The band gap, mean nearest-neighbour distance, formation energy and density given here for 11 crystals that contain oxygen are results of r2SCAN+rVV10 calculations carried out with VASP 6.6.1.

```
crystal,band gap (eV),mean nearest-neighbour distance (Å),formation energy (eV/atom),density (g/cm³)
SrO (rock salt),3.7,2.576,-3.074,5.0
Re2Cl5O4 (P1),1.1,1.960,-1.186,4.3
SeO2 (P2_12_12_1),3.8,1.687,-0.767,4.3
Li2SbPO6 (R-3),3.1,1.773,-2.019,5.0
In2Si2O7 (C2/m),3.6,1.714,-2.593,5.0
CdSnBr2O2 (P4mm),0.0,2.448,-1.191,6.1
ZnO (P4_2/mnm),1.2,1.938,-1.654,5.5
CaTiO3 (R-3),4.1,1.967,-3.472,3.7
CdGe2SnO7 (C2),2.6,1.814,-1.820,5.7
Sn2OF2 (C2/m),2.6,2.109,-2.055,5.4
Sn6O (P-31c),0.0,2.496,-0.092,7.5
```

A density of 7.5 g/cm³ is calculated for Sn6O, the highest value in the table. The lowest, 3.7 g/cm³, belongs to CaTiO3. Where the density is higher, the band gap is usually smaller. An exception is SrO: its density is higher than that of Re2Cl5O4 (5.0 g/cm³ against 4.3 g/cm³), yet its band gap is larger (3.7 eV against 1.1 eV). For the 4 crystals that contain tin, the density averages 6.2 g/cm³. The remaining crystals average 4.7 g/cm³.